# Calculated density of states near the Fermi level and volume per atom of crystals of space group Pm-3m

Calculations with WC, run in GPAW 26.7.0, provide the density of states near the Fermi level and volume per atom of the 10 crystals of space group Pm-3m below.

| crystal | DOS within 0.2 eV of the Fermi level (states/eV per atom) | volume per atom (Å³) |
|---|---|---|
| Lu3InC | 0.13 | 21.0 |
| Mn3AlC | 0.72 | 10.7 |
| ZnFe3C | 0.70 | 10.5 |
| GaCo3N | 0.67 | 10.2 |
| Si | 0.43 | 16.0 |
| Cr3GaN | 1.01 | 10.9 |
| Sc3InN | 0.46 | 17.2 |
| Sn | 0.56 | 27.8 |
| Lu3InN | 0.36 | 19.8 |
| GaCd3N | 0.59 | 18.8 |

The density of states near the Fermi level and the volume per atom mostly run in opposite directions: a higher density of states near the Fermi level usually comes with a smaller volume per atom. Compared with GaCo3N, Cr3GaN has a higher density of states near the Fermi level (1.01 states/eV per atom against 0.67 states/eV per atom) and still a volume per atom that is larger (10.9 Å³ against 10.2 Å³).

At 1.01 states/eV per atom, the density of states near the Fermi level of Cr3GaN is the highest in the table. The lowest density of states near the Fermi level belongs to Lu3InC, with 0.13 states/eV per atom. A mean density of states near the Fermi level of 0.32 states/eV per atom holds for the 3 crystals that contain indium, against 0.67 states/eV per atom for the rest.